**Table of mean nearest-neighbour distance and surface energy for films that contain titanium**

Calculations with PET-OMat-S, performed in UPET, yield the mean nearest-neighbour distance and surface energy of the 9 films that contain titanium listed below.

| crystal | crystal structure | film | mean nearest-neighbour distance (Å) | surface energy (J/m²) |
|---|---|---|---|---|
| TiPdSi2(100) | Pmn2_1 | 5.9 Å | 2.508 | 1.2 |
| Ti2NbN3(001) | I4/mmm | 19.4 Å | 2.108 | 1.2 |
| TiZn2Pd(110) | P4/mmm | 8.5 Å | 2.640 | 1.2 |
| Ti2Al3Co3(11-20) | R3m | 5.5 Å | 2.464 | 1.4 |
| TiNiSi2(100) | Pmn2_1 | 5.7 Å | 2.413 | 1.4 |
| TiTaN2(10-10) | P-3m1 | 5.1 Å | 2.075 | 1.6 |
| Ti3MoCN(010) | Imm2 | 6.3 Å | 2.031 | 1.8 |
| TiTaRu2(110) | Heusler | 4.4 Å | 2.570 | 2.1 |
| TiW4(0001) | R-3m | 4.6 Å | 2.505 | 3.2 |

Although the mean nearest-neighbour distance of TiPdSi2(100) (2.508 Å) is close to that of TiW4(0001) (2.505 Å), their surface energy differs markedly: 1.2 J/m² against 3.2 J/m². Within this table, the mean nearest-neighbour distance and the surface energy show no clear relation.